### Maximum gap near the Fermi level and maximum atomic spin moment for a set of point defects in crystals that contain iodine

Using VASP 6.6.1 at the PBE0 level, we obtained the maximum gap near the Fermi level and maximum atomic spin moment of 7 point defects in crystals that contain iodine, as listed below. Structural relaxation had been carried out beforehand with PBEsol.

| crystal | crystal structure | defect | max. gap near the Fermi level (eV) | max. spin moment of an atom (μB) |
|---|---|---|---|---|
| CuI | wurtzite | Cd-doped, cell of 36 atoms | 1.481 | 0.247 |
| CsRbSnI6 | F-43m | Sb-doped, cell of 36 atoms | 1.423 | 0.041 |
| Rb2IBr | P4/mmm | H interstitial, cell of 33 atoms | 3.970 | 0.333 |
| Cs2PtI6 | Fm-3m | Cs vacancy, cell of 35 atoms | 0.997 | 0.035 |
| AgI | wurtzite | 5.56% Zn | 1.860 | 0.201 |
| LiI | wurtzite | Se-doped, cell of 36 atoms | 3.676 | 0.488 |
| Cs2Mg2I3Br3 | P-6m2 | Mg vacancy, cell of 29 atoms | 4.081 | 0.314 |

With few exceptions, the maximum atomic spin moment is larger where the maximum gap near the Fermi level is larger. Exceptions do occur. The Mg vacancy in Cs2Mg2I3Br3 has a larger maximum gap near the Fermi level than Se-doped LiI (4.081 eV against 3.676 eV), yet its maximum atomic spin moment is smaller (0.314 μB against 0.488 μB). The maximum gap near the Fermi level ranges from 0.997 eV for the Cs vacancy in Cs2PtI6 to 4.081 eV for the Mg vacancy in Cs2Mg2I3Br3.